The table collects calculated transverse speeds of sound for 11 crystals of space group Cm. The method was SevenNet-l3i5+D3(BJ), and the program SevenNet 0.13.0. The mean atomic mass needs no calculation of this kind, since it follows from the formula alone.

| crystal | mean atomic mass (u) | transverse speed of sound (km/s) |
|---|---|---|
| AlInS3 | 47.6 | 2.61 |
| HfIn2SiO7 | 49.8 | 2.56 |
| Mg2Zn6TeSeS6 | 52.5 | 2.26 |
| Zn8TeSeS6 | 57.6 | 2.29 |
| Mg4TeSe3 | 57.7 | 2.13 |
| Sc2AlGaSe6 | 66.0 | 2.02 |
| Al3InSbAs3 | 67.8 | 2.38 |
| MgCd2HgS4 | 72.2 | 1.67 |
| Hg3BiSbS2Cl8 | 85.3 | 1.33 |
| MgZn4CdTe6 | 97.0 | 1.66 |
| GaIn5Sb3As3 | 102.8 | 1.71 |

Of all the crystals listed, AlInS3 has the highest transverse speed of sound (2.61 km/s) and Hg3BiSbS2Cl8 the lowest (1.33 km/s). As a rule, though not always, the crystals whose transverse speed of sound is higher are those whose mean atomic mass is lower.

The tendency has exceptions. One is Al3InSbAs3, which has a higher transverse speed of sound than Mg2Zn6TeSeS6 (2.38 km/s against 2.26 km/s) but a mean atomic mass of 67.8 u, higher than the 52.5 u of Mg2Zn6TeSeS6. Among the crystals listed, 4 contain indium. Their transverse speed of sound averages 2.31 km/s, compared with 1.91 km/s for the others. With a transverse speed of sound of 1.67 km/s, MgCd2HgS4 is very close to MgZn4CdTe6, at 1.66 km/s. The mean atomic mass is another matter: 72.2 u for MgCd2HgS4, 97.0 u for MgZn4CdTe6. Not every crystal considered here is necessarily one that can be made. Calculations of this type do not decide the question, and some of the crystals exist only on paper.